### Table of Fermi velocity and density of states near the Fermi level for crystals of three elements

For 15 crystals of three elements we computed the Fermi velocity and density of states near the Fermi level at the PBEsol level in VASP. The results are given in the following table. All calculations start from structures relaxed with LDA. The mean atomic mass needs no calculation of this kind, since the formula fixes it.

```
crystal     structure  mean Fermi velocity (×10⁵ m/s)  mean atomic mass (u)  DOS within 0.2 eV of the Fermi level (states/eV per atom)
Ru2AsO           Pmm2                             2.3                 73.27                                                      1.122
MnFe2Si       Heusler                             1.3                 48.68                                                      0.992
NaFeO2           R-3m                             0.5                 27.71                                                      0.801
NiSiAs   half-Heusler                             5.8                 53.90                                                      0.580
MnCdTe2         P-3m1                             3.8                105.64                                                      0.566
Ru2AsSe          Pmm2                             3.3                 89.01                                                      0.566
Al2CoNi        P4/mmm                             3.9                 42.90                                                      0.549
Ru2AsTe          Pmm2                             3.7                101.17                                                      0.493
TaNbC2          P-6m2                             6.4                 74.47                                                      0.414
HfTiN2         P4/mmm                             7.8                 63.59                                                      0.381
Al2CuAg          P4mm                             8.6                 56.34                                                      0.365
TaNbC2         P4/mmm                             8.8                 74.47                                                      0.328
LiMg2Ga       Heusler                             6.6                 31.32                                                      0.248
Hf2CN            R-3m                             9.2                 95.75                                                      0.220
Nb2AsP           Imm2                             3.4                 72.93                                                      0.168
```

Of all the crystals listed, Ru2AsO has the highest density of states near the Fermi level at 1.122 states/eV per atom, while Nb2AsP has the lowest at 0.168 states/eV per atom. There is a tendency for a higher Fermi velocity to come with a lower density of states near the Fermi level, with some exceptions. The trend does not hold for TaNbC2 (P-6m2) and Nb2AsP. The Fermi velocity is 6.4 ×10⁵ m/s for TaNbC2 (P-6m2) and 3.4 ×10⁵ m/s for Nb2AsP, while the density of states near the Fermi level is 0.414 states/eV per atom for TaNbC2 (P-6m2), which is higher than the 0.168 states/eV per atom of Nb2AsP. The 3 crystals that contain niobium have a mean density of states near the Fermi level of 0.303 states/eV per atom, compared with 0.574 states/eV per atom for the others.